## Films with (0001) faces: maximum atomic spin moment, density of states near the Fermi level and mean nearest-neighbour distance

The table below gathers 12 films with (0001) faces and gives their maximum atomic spin moment, density of states near the Fermi level and mean nearest-neighbour distance, all calculated with PBE in VASP.

\begin{tabular}{lrrrrr}
\hline
crystal & crystal structure & film & max. spin moment of an atom (μB) & DOS within 0.2 eV of the Fermi level (states/eV per atom) & mean nearest-neighbour distance (Å) \\
\hline
Cr2CN(0001) & P-3m1 & 8.1 Å & 0.000 & 0.686 & 1.904 \\
VAlBi(0001) & P3\_112 & 4.8 Å & 0.155 & 0.756 & 2.562 \\
Co(0001) & P6\_3/mmc & 10.1 Å & 1.706 & 0.974 & 2.437 \\
Co5Ni2(0001) & – & 14 Å, Ni at the surface & 1.667 & 1.101 & 2.462 \\
Al3Fe2(0001) & – & 12 Å, Fe at the surface & 2.586 & 1.121 & 2.602 \\
Fe3Re(0001) & P6\_3/mmc & 8.1 Å & 1.636 & 1.181 & 2.464 \\
NiIr2(0001) & CdI2 type & 12.8 Å & 0.469 & 1.457 & 2.577 \\
FeRu(0001) & – & 9 Å, Fe at the surface & 2.606 & 1.478 & 2.576 \\
Eu2O3(0001) & P-3m1 & 6.0 Å & 6.090 & 1.524 & 2.345 \\
FeTc(0001) & – & 9 Å, Fe at the surface & 2.786 & 1.895 & 2.640 \\
LaSm2(0001) & – & 9 Å, Sm at the surface & 5.738 & 5.481 & 3.758 \\
Tb(0001) & – & 9 Å, Tb at the surface & 5.847 & 5.495 & 3.520 \\
\hline
\end{tabular}

- There is a general trend linking the two properties. Crystals whose maximum atomic spin moment is larger mostly have a density of states near the Fermi level that is higher too.
- Co(0001) and NiIr2(0001) go against the tendency: Co(0001) has the larger maximum atomic spin moment of the two (1.706 μB against 0.469 μB), while its density of states near the Fermi level is lower (0.974 states/eV per atom against 1.457 states/eV per atom).
- Cr2CN(0001) has the smallest maximum atomic spin moment in the table (0.000 μB), and Eu2O3(0001) the largest (6.090 μB).